### Calculated values of change in volume per atom and maximum gap near the Fermi level: point defects in crystals that contain aluminium

The following values of change in volume per atom and maximum gap near the Fermi level for 12 point defects in crystals that contain aluminium are calculated, not measured. The calculations used LDA as implemented in CP2K.

| crystal | crystal structure | defect | change in volume (%) | max. gap near the Fermi level (eV) |
|---|---|---|---|---|
| AlIn2N3 | P-3m1 | 6.25% Sn | 0.617 | 0.390 |
| Sc3AlN4 | R-3m | 8.33% Cd | 1.099 | 0.542 |
| Al4Sb2AsP | R3m | Ge-doped, cell of 32 atoms | 0.557 | 0.671 |
| AlGa3P4 | P-42m | 16.7% Si, +2.4% biaxial strain in the (001) plane | −1.651 | 0.808 |
| Al5InSb6 | Pm | 8.33% Sn | 0.013 | 0.855 |
| Al2BAsP2 | I-4m2 | Zn-doped, cell of 30 atoms | 2.740 | 1.149 |
| Al2Ga3InP6 | Pmm2 | 8.33% S | −0.037 | 1.174 |
| Al2Ga3As2P3 | R3m | Si-doped, cell of 30 atoms | −0.264 | 1.254 |
| Al2GaAs2P | I-4m2 | 10% Se | 0.009 | 1.377 |
| Al4AsP3 | Pm | 25% Zn | −1.133 | 1.379 |
| AlInS3 | R-3 | 25% Cd | 0.165 | 1.477 |
| Al3InO6 | R3 | Ge-doped, cell of 40 atoms | 1.501 | 3.333 |

No clear trend links the change in volume per atom to the maximum gap near the Fermi level among these crystals. The change in volume per atom ranges from −1.651 % for AlGa3P4 with 16.7% Si to 2.740 % for Zn-doped Al2BAsP2.